# Crystals of space group Immm: formation energy, net spin moment per atom outside the frozen 4f shells and volume per atom

Below are formation energy, net spin moment per atom outside the frozen 4f shells and volume per atom of 6 crystals of space group Immm. None of the values is measured. They were computed in VASP 6.6.1 with PBE.

\begin{tabular}{lrrr}
\hline
crystal & formation energy (eV/atom) & net moment per atom, without frozen 4f (μB) & volume per atom (Å³) \\
\hline
Er3Fe4Ge4 & -0.497 & 0.00 & 16.98 \\
DyCo10Mo2 & -0.037 & 0.96 & 12.72 \\
Nd3Ni4Si2Ge2 & -0.633 & 0.00 & 17.77 \\
Tb6Ni2Sn & -0.396 & 0.00 & 25.74 \\
Ho6Co2Sn & -0.349 & 0.00 & 24.67 \\
Dy6Ni2Sn & -0.413 & 0.00 & 25.37 \\
\hline
\end{tabular}

The largest volume per atom belongs to Tb6Ni2Sn, at 25.74 Å³. The smallest belongs to DyCo10Mo2, at 12.72 Å³. Sorting by net spin moment per atom outside the frozen 4f shells roughly reverses the order by volume per atom. The crystals with a larger net spin moment per atom outside the frozen 4f shells mostly show a smaller volume per atom. Of the crystals listed, 3 contain tin. On average, their volume per atom is 25.26 Å³. For the others it is 15.82 Å³. PBE tends to give slightly larger volumes than measured. The densities are correspondingly slightly too low.